### Band gap, effective hole mass and effective electron mass of crystals of four elements

We consider 11 crystals of four elements. Their band gap, effective hole mass and effective electron mass were calculated at the LDA level with GPAW and are listed in the table. The geometries were taken from a preceding relaxation with PBE+D3(BJ). The mean atomic mass needs no calculation, since it follows from the chemical formula alone.

```json
[
  {"crystal": "BiAsTeSe2 (R3m)", "band gap (eV)": 0.3, "mean atomic mass (u)": 113.89, "hole mass (mₑ)": 0.16, "electron mass (mₑ)": 0.1},
  {"crystal": "Bi4Se3SCl4 (Pm)", "band gap (eV)": 1.5, "mean atomic mass (u)": 103.89, "hole mass (mₑ)": 3.05, "electron mass (mₑ)": 0.3},
  {"crystal": "Sb2SeSI2 (Pmc2_1)", "band gap (eV)": 1.2, "mean atomic mass (u)": 101.39, "hole mass (mₑ)": 0.66, "electron mass (mₑ)": 0.3},
  {"crystal": "Bi4SeS3Cl4 (Pm)", "band gap (eV)": 1.5, "mean atomic mass (u)": 96.07, "hole mass (mₑ)": 0.80, "electron mass (mₑ)": 0.4},
  {"crystal": "PtSnSeS3 (Pm)", "band gap (eV)": 0.4, "mean atomic mass (u)": 81.49, "hole mass (mₑ)": 0.33, "electron mass (mₑ)": 0.7},
  {"crystal": "Ga3InSe3S (P3m1)", "band gap (eV)": 0.5, "mean atomic mass (u)": 74.12, "hole mass (mₑ)": 0.18, "electron mass (mₑ)": 0.1},
  {"crystal": "GeSn3Se4S4 (P3m1)", "band gap (eV)": 0.3, "mean atomic mass (u)": 72.74, "hole mass (mₑ)": 0.80, "electron mass (mₑ)": 0.4},
  {"crystal": "AlGa4In3S8 (P3m1)", "band gap (eV)": 1.0, "mean atomic mass (u)": 56.68, "hole mass (mₑ)": 0.34, "electron mass (mₑ)": 0.2},
  {"crystal": "KNbSb2O6 (P4mm)", "band gap (eV)": 0.7, "mean atomic mass (u)": 47.15, "hole mass (mₑ)": 5.64, "electron mass (mₑ)": 0.5},
  {"crystal": "Li3Al2GaS6 (C2)", "band gap (eV)": 1.8, "mean atomic mass (u)": 28.07, "hole mass (mₑ)": 0.52, "electron mass (mₑ)": 0.2},
  {"crystal": "LiPH2O2 (C2/m)", "band gap (eV)": 4.8, "mean atomic mass (u)": 11.99, "hole mass (mₑ)": 3.22, "electron mass (mₑ)": 1.1}
]
```

A larger effective hole mass is mostly accompanied by a larger effective electron mass in this set, though not in every case. An example that departs from the trend is Bi4Se3SCl4. Its effective hole mass of 3.05 mₑ lies above the 0.33 mₑ of PtSnSeS3, yet its effective electron mass is smaller: 0.3 mₑ against 0.7 mₑ.

It should be kept in mind that these calculations do not establish whether every crystal listed can be made. Some exist only on paper.